Summary of density, band gap and lattice parameter a for crystals of space group I-42d that contain selenium

For 9 crystals of space group I-42d that contain selenium, the density, band gap and lattice parameter a were calculated with PBEsol in GPAW. The results are given in the following table.

| crystal | density (g/cm³) | band gap (eV) | a (Å) |
|---|---|---|---|
| LiAlSe2 | 3.448 | 2.910 | 5.880 |
| MgZnSe2 | 4.246 | 1.880 | 5.804 |
| ScCuSe2 | 4.684 | 1.066 | 5.672 |
| Zn2SeS | 4.844 | 1.623 | 5.495 |
| Ga2GeSe | 5.062 | 0.316 | 5.738 |
| SnSe2 | 5.113 | 0.970 | 5.770 |
| InCuSe2 | 5.790 | 0.000 | 5.766 |
| InAgSe2 | 5.802 | 0.000 | 6.061 |
| TlCuSe2 | 7.036 | 0.000 | 5.842 |

The largest lattice parameter a in the table belongs to InAgSe2 (6.061 Å). The smallest belongs to Zn2SeS (5.495 Å). The values of lattice parameter a do not follow those of density in any recognizable pattern here.